Films with (11-20) faces that contain hafnium compared by surface energy and work function

Using CP2K 2026.2 with PBE, we obtained the surface energy and work function of 11 films with (11-20) faces that contain hafnium, listed in the table below.

| crystal | crystal structure | film | surface energy (J/m²) | work function (eV) |
|---|---|---|---|---|
| HfMoC(11-20) | P3m1 | 7.8 Å | 2.707 | 3.36 |
| ZrHf(11-20) | WC type | 8.0 Å | 1.754 | 3.12 |
| HfTaNb2C3(11-20) | R3m | 4.8 Å | 3.015 | 3.67 |
| HfSi(11-20) | NiAs type | 7.5 Å | 1.673 | 4.39 |
| Zr2Hf2N3(11-20) | R3m | 8.1 Å | 2.313 | 3.34 |
| Hf3NbC4(11-20) | R-3m | 8.1 Å | 3.568 | 3.62 |
| Hf3N2(11-20) | R3m | 9.6 Å | 2.270 | 3.40 |
| HfMoN2(11-20) | P-6m2 | 7.5 Å | 1.459 | 3.89 |
| HfWN2(11-20) | P-6m2 | 4.4 Å | 2.492 | 3.98 |
| HfWC(11-20) | P3m1 | 6.2 Å | 3.015 | 3.41 |
| HfSiC2(11-20) | R3m | 5.0 Å | 1.884 | 3.53 |

The surface energy spans from 1.459 J/m² for HfMoN2(11-20) to 3.568 J/m² for Hf3NbC4(11-20). We find no clear link between the work function and the surface energy for this set of crystals. Among the 5 crystals that contain carbon, the surface energy averages 2.838 J/m². Outside this group the average is 1.994 J/m².